Calculated degree of spin polarisation near the Fermi level, density of states near the Fermi level and net spin moment per atom across crystals that contain cobalt

We run VASP 6.6.1 with BEEF-vdW on 9 crystals that contain cobalt and report their calculated degree of spin polarisation near the Fermi level, density of states near the Fermi level and net spin moment per atom in the table. A relaxation with PBEsol precedes these calculations and fixes the structures.

| crystal | structure | degree of spin polarisation (%) | DOS within 0.2 eV of the Fermi level (states/eV per atom) | net moment per atom (μB) |
|---|---|---|---|---|
| Fe3Co2 | I4/mmm | 63.2 | 0.7 | 2.3 |
| Co5Ni4 | I4/mmm | 71.4 | 1.0 | 1.2 |
| CoNi | WC type | 72.4 | 1.0 | 1.1 |
| Co3Pd2 | P-3m1 | 45.7 | 1.0 | 1.1 |
| Co3Pt2 | P-3m1 | 41.3 | 0.9 | 1.1 |
| Co5Cu3 | R-3m | 74.7 | 1.1 | 1.0 |
| MnAlCo2 | Heusler | 79.2 | 0.5 | 1.0 |
| CrFeCoGe | F-43m | 97.7 | 0.7 | 0.8 |
| Ti2Co | I4/mmm | 6.7 | 0.8 | 0.1 |

The net spin moment per atom ranges from 0.1 μB for Ti2Co to 2.3 μB for Fe3Co2. Sorting by the net spin moment per atom leaves the density of states near the Fermi level without any clear pattern.